Lattice parameter a and formation energy for a set of crystals of space group I4mm that contain nitrogen

The table lists lattice parameter a and formation energy for 14 crystals of space group I4mm that contain nitrogen. All values were calculated with PBE in Quantum ESPRESSO.

| crystal | a (Å) | formation energy (eV/atom) |
|---|---|---|
| Zr3Hf3TiN7 | 3.21 | -1.7239 |
| HfTi2CN2 | 3.10 | -1.4879 |
| Zr3Hf3WN7 | 3.20 | -1.4591 |
| Zr3Hf4C3N4 | 3.26 | -1.4553 |
| YScAlN3 | 3.27 | -1.3826 |
| TiTaNb5N7 | 3.09 | -1.1077 |
| YScGaN3 | 3.24 | -1.0937 |
| ScAlGaN3 | 3.08 | -0.9540 |
| YSc2In2N5 | 3.31 | -0.9266 |
| Zr2V3C2N3 | 3.11 | -0.9050 |
| ScAlInN3 | 3.18 | -0.7834 |
| Sc2AlIn2N5 | 3.21 | -0.7826 |
| ScGaInN3 | 3.22 | -0.4643 |
| AlGaInN3 | 2.96 | -0.1732 |

The largest lattice parameter a is found for YSc2In2N5 (3.31 Å), the smallest for AlGaInN3 (2.96 Å). Knowing the lattice parameter a of a crystal here says little about its formation energy. The 3 crystals that contain yttrium have a mean lattice parameter a of 3.27 Å, the others a mean of 3.15 Å.